Mean nearest-neighbour distance and surface energy for films with (010) faces

Listed below are 10 films with (010) faces with their mean nearest-neighbour distance and surface energy. All values were calculated with PET-OMAD-S, using UPET.

| crystal | crystal structure | film | mean nearest-neighbour distance (Å) | surface energy (J/m²) |
|---|---|---|---|---|
| CaHfPt2(010) | Amm2 | 8.5 Å | 2.7174 | 1.329 |
| TiNbSi2(010) | Cmmm | 4.5 Å | 2.5630 | 1.196 |
| TiNbGe2(010) | Cmmm | 9.4 Å | 2.5954 | 1.128 |
| AlGa2In3As3P3(010) | Cm | 12.2 Å | 2.4362 | 0.527 |
| Ga3As2P(010) | Imm2 | 18.0 Å | 2.3829 | 0.656 |
| LaCO(010) | C2/m | 5.9 Å | 1.9645 | 0.696 |
| BaLaBi(010) | Imm2 | 10.4 Å | 3.3912 | 0.366 |
| LaYO3(010) | P2_1/m | 7.6 Å | 2.2191 | 1.140 |
| ZnCd2Hg2S5(010) | Cm | 8.1 Å | 2.3979 | 0.328 |
| Pb5Te2Se2S(010) | R3m | 8.8 Å | 2.8618 | 0.317 |

There is no clear relation between the mean nearest-neighbour distance and the surface energy in this table. BaLaBi(010) has the largest mean nearest-neighbour distance in the table, at 3.3912 Å, and LaCO(010) the smallest, at 1.9645 Å.